**Calculated longitudinal speed of sound and bulk modulus for a set of crystals of space group Pm**

We report the longitudinal speed of sound and bulk modulus of 9 crystals of space group Pm. All values were obtained from PET-OMAD-S calculations performed with UPET 0.3.1.

```
crystal      longitudinal speed of sound (km/s)  bulk modulus (GPa)
Si8GeC7                                    10.4               184.1
TaSbO5                                      6.4               182.4
TiPt3Si4                                    4.9               171.4
ZrTi3Si3Ge                                  6.9               138.1
ZrTi2NbSi8                                  7.4               136.1
AlGa4In3As8                                 4.4                59.4
Al3GaSb3P                                   4.7                56.1
Cd4TeSeS2                                   3.6                51.8
Ge5Pb3                                      2.9                44.7
```

With some exceptions, the crystals with a higher longitudinal speed of sound also show a higher bulk modulus. One departure from the trend concerns ZrTi2NbSi8 and TaSbO5: the longitudinal speed of sound of ZrTi2NbSi8 is higher (7.4 km/s versus 6.4 km/s), yet its bulk modulus (136.1 GPa) is lower than that of TaSbO5 (182.4 GPa). Among the crystals considered, Si8GeC7 has the highest bulk modulus (184.1 GPa), while Ge5Pb3 has the lowest (44.7 GPa). The 4 crystals that contain silicon have a mean bulk modulus of 157.4 GPa, compared with 78.9 GPa for the remaining entries.